### Minimum direct gap, ionisation energy and electron affinity of sheets that contain tellurium

This table brings together 6 sheets that contain tellurium and reports their minimum direct gap, ionisation energy and electron affinity, which we compute with rev-vdW-DF2 in VASP 6.6.1. The crystal structures rest on a relaxation with PBE+D3(BJ), carried out before the present calculations.

```
crystal       form  minimum direct gap (eV)  ionisation energy (eV)  electron affinity (eV)
Ga5InTe6  2 layers                    1.167                   5.082                     4.0
WTeS      2 layers                    1.133                   4.858                     3.9
CuTe2Cl   3 layers                    0.698                   5.238                     4.6
Bi2Te3    2 layers                    0.577                   5.151                     4.6
BiSbTe3   2 layers                    0.484                   5.020                     4.6
Bi2Te2Se  3 layers                    0.362                   5.208                     4.8
```

Crystals with a larger minimum direct gap tend to have a smaller electron affinity. Ga5InTe6 and WTeS run against this trend: Ga5InTe6 has the larger minimum direct gap (1.167 eV against 1.133 eV), yet its electron affinity is larger, 4.0 eV against 3.9 eV. Of the crystals in the table, 3 contain bismuth. Their mean minimum direct gap is 0.474 eV, against 0.999 eV for the remainder. The minimum direct gap ranges from 0.362 eV for Bi2Te2Se to 1.167 eV for Ga5InTe6.